## Crystals of three elements and their band gaps

For 8 crystals of three elements, we calculated the band gaps with HSE03, running the unnamed code. Here is what came out. All geometries come from an earlier relaxation with PBEsol. The mean atomic mass is given by the formula of each crystal and is not an output of the calculations.

| crystal | structure | band gap (eV) | mean atomic mass (u) |
|---|---|---|---|
| CuSbTe2 | R-3m | 0.0 | 110 |
| ZnSnTe2 | Cm | 0.0 | 110 |
| TaRuO4 | Cmmm | 0.0 | 58 |
| BaVS3 | P6_3/mmc | 0.0 | 57 |
| Ga3InAs4 | P3m1 | 0.6 | 78 |
| KV2O5 | Pmmn | 1.0 | 28 |
| Mg7ZnSe8 | Cmmm | 1.7 | 54 |
| BaTiO3 | cubic perovskite | 3.0 | 47 |

As a rough rule here, the higher the mean atomic mass, the smaller the band gap. A case that breaks the pattern is Ga3InAs4 next to BaVS3. Its mean atomic mass is higher, 78 u compared with 57 u, and still its band gap is larger, 0.6 eV compared with 0.0 eV.